## Crystals of space group I-42d: lattice parameter c, volume per atom and density

We calculated the lattice parameter c, volume per atom and density of 6 crystals of space group I-42d. The method was PBE+D4, and the program was CP2K 2026.2.

```
crystal	c (Å)	volume per atom (Å³)	density (g/cm³)
InAlSb2	12.669	32.01	5.00
InCuTe2	12.512	30.46	5.91
InAgSe2	11.922	27.95	5.65
InCuSe2	11.677	24.56	5.69
AlAgSe2	10.904	24.36	4.99
MgSiN2	8.011	10.68	3.13
```

Of all crystals listed, InAlSb2 has the largest volume per atom (32.01 Å³). MgSiN2 has the smallest volume per atom (10.68 Å³). Lattice parameter c and volume per atom put the crystals in one and the same order.